This table covers 15 crystals that contain aluminium. Their effective electron mass and band gap were calculated in VASP 6.6.1 at the LAK level. Structural relaxation was done separately, with r2SCAN. Mean atomic mass is set by the formula alone and is not a calculated quantity.

```json
[
  {"crystal": "AlInCdTe4", "structure": "I-4", "electron mass (mₑ)": 0.50, "mean atomic mass (u)": 109, "band gap (eV)": 1.97},
  {"crystal": "AlGa3InSb5", "structure": "R3m", "electron mass (mₑ)": 0.04, "mean atomic mass (u)": 96, "band gap (eV)": 0.45},
  {"crystal": "GaAlSb2", "structure": "Cm", "electron mass (mₑ)": 0.13, "mean atomic mass (u)": 85, "band gap (eV)": 0.92},
  {"crystal": "Al3In2Sb2As3", "structure": "R3m", "electron mass (mₑ)": 0.10, "mean atomic mass (u)": 78, "band gap (eV)": 0.30},
  {"crystal": "AlInSbP", "structure": "P3m1", "electron mass (mₑ)": 0.13, "mean atomic mass (u)": 74, "band gap (eV)": 0.77},
  {"crystal": "Al3InSb2P2", "structure": "R3m", "electron mass (mₑ)": 0.20, "mean atomic mass (u)": 63, "band gap (eV)": 1.17},
  {"crystal": "AlGaIn4N6", "structure": "Cm", "electron mass (mₑ)": 0.13, "mean atomic mass (u)": 53, "band gap (eV)": 1.14},
  {"crystal": "LaAl2BiO6", "structure": "P4/nbm", "electron mass (mₑ)": 0.59, "mean atomic mass (u)": 50, "band gap (eV)": 3.61},
  {"crystal": "AlAg2BS4", "structure": "I-4", "electron mass (mₑ)": 0.33, "mean atomic mass (u)": 48, "band gap (eV)": 2.97},
  {"crystal": "AlInO3", "structure": "Imma", "electron mass (mₑ)": 0.32, "mean atomic mass (u)": 38, "band gap (eV)": 2.74},
  {"crystal": "Al3Ga5C6", "structure": "Pm", "electron mass (mₑ)": 0.26, "mean atomic mass (u)": 36, "band gap (eV)": 1.23},
  {"crystal": "MgAlInO4", "structure": "R3m", "electron mass (mₑ)": 0.34, "mean atomic mass (u)": 33, "band gap (eV)": 3.58},
  {"crystal": "Sc2AlGa2N5", "structure": "R3m", "electron mass (mₑ)": 0.55, "mean atomic mass (u)": 33, "band gap (eV)": 2.01},
  {"crystal": "Sc2AlN3", "structure": "C2/m", "electron mass (mₑ)": 0.37, "mean atomic mass (u)": 26, "band gap (eV)": 1.06},
  {"crystal": "Al2B3P2N3", "structure": "Cm", "electron mass (mₑ)": 0.49, "mean atomic mass (u)": 19, "band gap (eV)": 1.38}
]
```

- In this set, the band gap is largest for LaAl2BiO6 (3.61 eV) and smallest for Al3In2Sb2As3 (0.30 eV).
- As the effective electron mass rises, the band gap mostly rises too, though not in every case.
- Despite an effective electron mass of 0.50 mₑ, larger than the 0.33 mₑ of AlAg2BS4, AlInCdTe4 has a band gap of 1.97 eV, which is smaller than the 2.97 eV of AlAg2BS4.